# Computed outward shift of the neighbours and defect formation energy of germanium vacancies

Let's look at 15 germanium vacancies. We use MACE with MACE-MPA-0 to calculate their outward shift of the neighbours and defect formation energy, and the table sums them up.

```
crystal	crystal structure	defect	mean outward shift of neighbours (Å)	defect formation energy (eV)
Si3Ge3N8	R-3m	Ge vacancy (4-fold site), cell of 27 atoms	0.09	5.50
GePbC2	P3m1	Ge vacancy (site 2 of 2), cell of 31 atoms	0.75	3.33
Nb5Ge3B	P6_3/mcm	Ge vacancy, cell of 35 atoms	-0.02	2.89
NbNiGe2	P4/nmm	Ge vacancy (4-fold site), cell of 31 atoms	-0.14	2.69
SiGe2	P3m1	Ge vacancy (site 2 of 8), cell of 35 atoms	-0.13	2.67
SiGe	Imm2	Ge vacancy, −1.2% biaxial strain in the (110) plane, cell of 31 atoms	-0.29	2.55
Si5Ge	I-4m2	Ge vacancy, cell of 29 atoms	-0.31	2.52
MnAlGe	P4/nmm	Ge vacancy, cell of 23 atoms	-0.03	2.22
Si7Ge9	Pm	Ge vacancy (site 8 of 9), cell of 31 atoms	-0.28	2.06
Ti2SiGe	P2/m	Ge vacancy, cell of 23 atoms	-0.06	1.67
Si10Ge12SnPb	P1	Ge vacancy (site 6 of 12), cell of 23 atoms	-0.46	1.58
MoSiGe	I4mm	Ge vacancy, cell of 26 atoms	0.00	1.47
TiGe2	Fddd	Ge vacancy, cell of 35 atoms	-0.03	1.42
Li2CdGe	Heusler	Ge vacancy, cell of 31 atoms	-0.01	0.87
Ge3C	R3m	Ge vacancy (next to 1 C), cell of 27 atoms	0.37	0.01
```

The defect formation energy runs from 0.01 eV for the Ge vacancy in Ge3C up to 5.50 eV for the Ge vacancy in Si3Ge3N8. We find no clear link between outward shift of the neighbours and defect formation energy across this table.